**A look at effective electron mass, effective hole mass, band gap and formation energy across crystals that contain tellurium**

So what's in the table: 15 crystals that contain tellurium, with effective electron mass, effective hole mass, band gap and formation energy for each, worked out using PBEsol in Quantum ESPRESSO 7.5.

| crystal | electron mass (mₑ) | hole mass (mₑ) | band gap (eV) | formation energy (eV/atom) |
|---|---|---|---|---|
| Zn3CdHgTe5 (Cc) | 0.1 | 0.125 | 0.61 | -0.323 |
| ZnTe (P6_422) | 0.1 | 0.106 | 0.47 | -0.266 |
| MgCd4Te5 (I-4m2) | 0.1 | 0.196 | 0.92 | -0.458 |
| MgZnCd2Te4 (P3m1) | 0.1 | 0.227 | 0.96 | -0.468 |
| Zn5Te4S (R3m) | 0.1 | 0.196 | 0.50 | -0.431 |
| Mg5HgTeSe5 (P3m1) | 0.1 | 0.405 | 0.52 | -0.963 |
| Mg4TeSe3 (P3m1) | 0.2 | 0.496 | 1.59 | -1.102 |
| Ag2Bi2TeSCl4 (Amm2) | 0.3 | 0.965 | 1.35 | -0.594 |
| ZnBeTe2 (P3m1) | 0.3 | 0.300 | 1.60 | -0.336 |
| Sr4Te3S (Pm-3m) | 0.3 | 0.345 | 1.65 | -1.786 |
| ZnBeTeS (Cm) | 0.4 | 0.310 | 1.60 | -0.596 |
| LiGaTe2 (I-42d) | 0.5 | 0.321 | 1.66 | -0.574 |
| Pb5Te2SeS2 (I4mm) | 0.6 | 0.260 | 0.45 | -0.427 |
| GeTeO4 (Cmmm) | 0.9 | 0.554 | 0.50 | -1.161 |
| Li3NbTe3S (R3m) | 1.4 | 0.912 | 1.44 | -0.736 |

The range of effective hole mass runs from 0.106 mₑ for ZnTe up to 0.965 mₑ for Ag2Bi2TeSCl4. Effective hole mass and formation energy mostly pull in opposite directions in this table. It doesn't hold for Ag2Bi2TeSCl4 compared with Sr4Te3S. Its effective hole mass is larger (0.965 mₑ against 0.345 mₑ), yet its formation energy, at -0.594 eV/atom, is higher than that of Sr4Te3S, at -1.786 eV/atom. Take the 6 crystals that contain zinc: mean effective hole mass 0.211 mₑ. The others: mean effective hole mass 0.495 mₑ.